Computed formation energy and estimated Vickers hardness for a set of crystals that contain aluminium

For 9 crystals that contain aluminium, the formation energy and estimated Vickers hardness were determined by calculation. The method was PET-OMat-S and the code was UPET 0.3.1.

```
crystal               formation energy (eV/atom)  estimated Vickers hardness (GPa)
AlGa2In3As3P3 (P31m)                       -0.27                              4.81
Al3GaSb2As2 (Amm2)                         -0.26                              4.97
AlGa3In4As4P4 (P1)                         -0.30                              5.17
AlB2Sb2P (I-4m2)                            0.28                              6.08
Al3In2Sb4P (R3m)                           -0.14                              3.46
Al3InP4 (P-43m)                            -0.52                              6.32
Al7As2P3N2 (Imm2)                          -0.59                              7.79
Al2GaAs2N (P3m1)                           -0.28                              4.89
Al4Ga4As3P5 (Cm)                           -0.47                              6.69
```

A higher estimated Vickers hardness is, for the most part, accompanied by a lower formation energy. AlB2Sb2P and AlGa2In3As3P3 run counter to this tendency. The estimated Vickers hardness of AlB2Sb2P (6.08 GPa) exceeds that of AlGa2In3As3P3 (4.81 GPa), whereas the formation energy of AlB2Sb2P (0.28 eV/atom) is higher than that of AlGa2In3As3P3 (-0.27 eV/atom). Of the crystals considered, AlB2Sb2P has the highest formation energy, at 0.28 eV/atom, whereas Al7As2P3N2 has the lowest, at -0.59 eV/atom. The mean formation energy is -0.04 eV/atom for the 3 crystals that contain antimony and -0.41 eV/atom for all others.

Calculations of this sort leave open whether every crystal here can be made, and some remain purely theoretical.